Calculated mean nearest-neighbour distance, elastic constant C12 and formation energy of crystals of space group P-4m2

The mean nearest-neighbour distance, elastic constant C12 and formation energy shown here for 9 crystals of space group P-4m2 come from PBE calculations run in GPAW. The mean atomic mass isn't a calculated result. It follows directly from the formula.

| crystal | mean atomic mass (u) | mean nearest-neighbour distance (Å) | C12 (GPa) | formation energy (eV/atom) |
|---|---|---|---|---|
| SiGeC6 | 21.6 | 1.71 | 30.56 | 0.639 |
| GeC3 | 27.2 | 1.73 | 36.82 | 0.847 |
| Mg2SeS | 39.9 | 2.51 | 27.31 | -1.339 |
| YGaN2 | 46.7 | 2.10 | 65.43 | -0.762 |
| Si3Sn | 50.7 | 2.46 | 23.97 | 0.122 |
| HfSiC2 | 57.6 | 2.01 | 59.76 | 0.016 |
| SiGe3 | 61.5 | 2.45 | 19.00 | 0.019 |
| LiInTe2 | 94.2 | 2.78 | 11.22 | -0.629 |
| HgCdSe2 | 117.7 | 2.69 | 25.82 | -0.436 |

YGaN2 comes out on top for elastic constant C12 with 65.43 GPa, while LiInTe2 sits at the bottom with 11.22 GPa. In most cases, the crystals with a higher elastic constant C12 show a smaller mean nearest-neighbour distance.

YGaN2 and SiGeC6 go against the trend. With 65.43 GPa against 30.56 GPa, YGaN2 has the higher elastic constant C12, yet its mean nearest-neighbour distance of 2.10 Å is larger than the 1.71 Å of SiGeC6. A further case is Mg2SeS compared with SiGe3. With 27.31 GPa against 19.00 GPa, the elastic constant C12 of Mg2SeS is higher, yet its mean nearest-neighbour distance is larger: 2.51 Å for Mg2SeS and 2.45 Å for SiGe3.